### Data on in-plane Young's modulus and mean nearest-neighbour distance for single layers

Calculations with LDA in GPAW 26.7.0 give the in-plane Young's modulus and mean nearest-neighbour distance of 9 single layers, collected in the table.

| crystal | in-plane Young's modulus (N/m) | mean nearest-neighbour distance (Å) |
|---|---|---|
| Bi | 29 | 2.94 |
| PtSeS | 74 | 2.40 |
| MoTe2 | 92 | 2.68 |
| NbSeS | 92 | 2.48 |
| Sb2S3 | 76 | 2.67 |
| TaTe2 | 64 | 2.76 |
| Sc2GeS4 | 131 | 2.47 |
| ReSeS | 144 | 2.41 |
| Sb | 44 | 2.80 |

Crystals with a higher in-plane Young's modulus tend to have a smaller mean nearest-neighbour distance. Compared with PtSeS, MoTe2 has a higher in-plane Young's modulus, 92 N/m against 74 N/m, and nevertheless a larger mean nearest-neighbour distance, 2.68 Å against 2.40 Å.